We calculated the lattice parameter c and volume per atom of 13 crystals of space group R3 that contain sulfur with Stillinger-Weber, using LAMMPS. The values are collected below.

| crystal | c (Å) | volume per atom (Å³) |
|---|---|---|
| Hg6Se5S | 20.94 | 27.61 |
| Cd6Se5S | 20.83 | 27.19 |
| Cd6TeSeS4 | 20.72 | 26.69 |
| Cd3Se2S | 20.71 | 26.70 |
| Hg3SeS2 | 20.55 | 26.08 |
| ZnCd5Se4S2 | 20.48 | 25.83 |
| ZnCd5S6 | 19.98 | 23.95 |
| Zn5CdSe4S2 | 19.61 | 22.56 |
| Zn3TeS2 | 19.61 | 22.92 |
| Zn3Se2S | 19.40 | 21.86 |
| Zn6TeSeS4 | 19.38 | 21.89 |
| Zn3SeS2 | 19.17 | 21.01 |
| Zn2CdS3 | 19.15 | 21.44 |

Across the table the volume per atom ranges from 21.01 Å³ for Zn3SeS2 to 27.61 Å³ for Hg6Se5S. There is a general tendency for the volume per atom to be larger in crystals where the lattice parameter c is larger. The tendency does not hold for Cd6TeSeS4 and Cd3Se2S. With a lattice parameter c of 20.72 Å against 20.71 Å, Cd6TeSeS4 still has a volume per atom of 26.69 Å³, which is smaller than the 26.70 Å³ of Cd3Se2S. Among the 8 crystals that contain zinc, the volume per atom averages 22.68 Å³. The other crystals average 26.85 Å³. Whether all of these crystals can actually be made is not settled by calculations like these. Some exist only on paper.